### Films with (001) faces: calculated surface energy and mean nearest-neighbour distance

We compute the surface energy and mean nearest-neighbour distance of 10 films with (001) faces with PET-MAD-S 1.6, using UPET, and collect the results in the table below.

| crystal | crystal structure | film | surface energy (J/m²) | mean nearest-neighbour distance (Å) |
|---|---|---|---|---|
| Ag(001) | fcc | 6.2 Å | 1.044 | 2.874 |
| CuAgSn(001) | I4/mmm | 12.6 Å | 0.549 | 2.701 |
| HfPdSi(001) | Pnma | 15.2 Å | 2.540 | 2.550 |
| SrF2(001) | Pnma | 11.1 Å | 0.640 | 2.419 |
| Al5Co2(001) | C2/m | 11.9 Å | 1.484 | 2.412 |
| WPbS4(001) | I4_1/a | 11.6 Å | 0.130 | 2.317 |
| TiTa2C3(001) | Immm | 14.0 Å | 3.885 | 2.162 |
| VC(001) | rock salt | 6.3 Å | 1.271 | 2.008 |
| CaZnF4(001) | I4_1/a | 11.2 Å | 0.622 | 1.977 |
| SiGeO4(001) | P2_1 | 21.1 Å | 1.702 | 1.646 |

The table spans mean nearest-neighbour distance values between 1.646 Å, for SiGeO4(001), and 2.874 Å, for Ag(001). No systematic connection between mean nearest-neighbour distance and surface energy appears in these data.